The change in volume per atom and distance to the site's neighbours of point defects in crystals that contain aluminium, as calculated

All values in the table come from MACE-MPA-0 calculations in MACE 0.3.16, and they cover the change in volume per atom and distance to the site's neighbours of 18 point defects in crystals that contain aluminium.

```
crystal      crystal structure                      defect  change in volume (%)  mean distance to neighbours (Å)
AlInP2                      Cm                    11.1% Zn                 −1.36                             2.44
Al2Ga2InP5                Imm2                      25% Si                 −1.00                             2.31
TiAl                    P4/mmm  Ge-doped, cell of 32 atoms                 −0.56                             2.83
AlNi                 CsCl type  Co-doped, cell of 32 atoms                 −0.53                             2.51
ScAlN2                    R-3m   O-doped, cell of 28 atoms                 −0.37                             2.21
AlPt3                   P4/mbm  Pd-doped, cell of 32 atoms                 −0.04                             2.76
TiTaAl12Mo2             I4/mmm  Ge-doped, cell of 32 atoms                  0.05                             2.76
HfAl2                 P6_3/mmc  Zr-doped, cell of 36 atoms                  0.17                             3.14
AlGa3P2N2                   Cm   O-doped, cell of 32 atoms                  0.22                             2.13
AlGaO3                    P2_1                     5.56% N                  0.27                             1.84
Al2AsP                      Cm  Sn-doped, cell of 36 atoms                  0.77                             2.58
Al5InSb6                    Pm                    16.7% Sn                  0.98                             2.73
Al3PN2                    P3m1   O-doped, cell of 24 atoms                  1.31                             2.06
Na3AlP2                   Ibam  As-doped, cell of 24 atoms                  1.37                             2.53
AlAg4                     R-3m                    6.25% In                  1.58                             2.96
Al2Cu                   I4/mcm                    6.25% Mg                  1.65                             2.68
AlGaSbAs                  Pmm2  Pb-doped, cell of 32 atoms                  2.14                             2.83
Al3Sb2As                  P3m1                      25% Te                  2.21                             2.74
```

The change in volume per atom and the distance to the site's neighbours don't seem to be related in any clear way here. The largest distance to the site's neighbours belongs to Zr-doped HfAl2 (3.14 Å), while AlGaO3 with 5.56% N has the smallest (1.84 Å).